### Distance to the site's neighbours, maximum gap near the Fermi level and change in volume per atom for a set of point defects in crystals that contain tellurium

The table lists distance to the site's neighbours, maximum gap near the Fermi level and change in volume per atom for 8 point defects in crystals that contain tellurium. All values were calculated with r2SCAN+D3(BJ) in VASP 6.6.1.

| crystal | crystal structure | defect | mean distance to neighbours (Å) | max. gap near the Fermi level (eV) | change in volume (%) |
|---|---|---|---|---|---|
| Sb2Te3 | R-3m | Lu-doped, cell of 35 atoms | 3.029 | 0.625 | 0.53 |
| W2TeSeS2 | P3m1 | Mo-doped, cell of 24 atoms | 2.557 | 0.672 | -0.03 |
| W3MoTe2Se6 | Pmm2 | Sb-doped, cell of 24 atoms | 2.753 | 0.634 | -0.04 |
| As2Te3 | P-1 | P-doped, cell of 50 atoms | 2.572 | 0.588 | -0.20 |
| WTeSe | P6_3mc | As-doped, cell of 24 atoms | 2.519 | 0.558 | -0.76 |
| Ga3InTe2Se2 | P3m1 | As-doped, cell of 32 atoms | 2.457 | 0.573 | -1.06 |
| Sb2TeSe2 | R-3m | Ge-doped, cell of 35 atoms | 2.878 | 0.447 | -2.03 |
| BiSbTe3 | P3m1 | 11.1% As | 3.004 | 0.226 | -5.30 |

A tendency is seen: as the maximum gap near the Fermi level rises, the change in volume per atom mostly rises with it. Against this trend, the change in volume per atom of Mo-doped W2TeSeS2 (-0.03 %) is smaller than that of Lu-doped Sb2Te3 (0.53 %), even though the maximum gap near the Fermi level of Mo-doped W2TeSeS2 (0.672 eV) is larger than that of Lu-doped Sb2Te3 (0.625 eV). At 0.53 %, the change in volume per atom of Lu-doped Sb2Te3 is the largest in the table. The smallest is that of BiSbTe3 with 11.1% As, at -5.30 %. Averaged over the 3 crystals that contain antimony, the change in volume per atom is -2.27 %. Over the remaining crystals it is -0.42 %.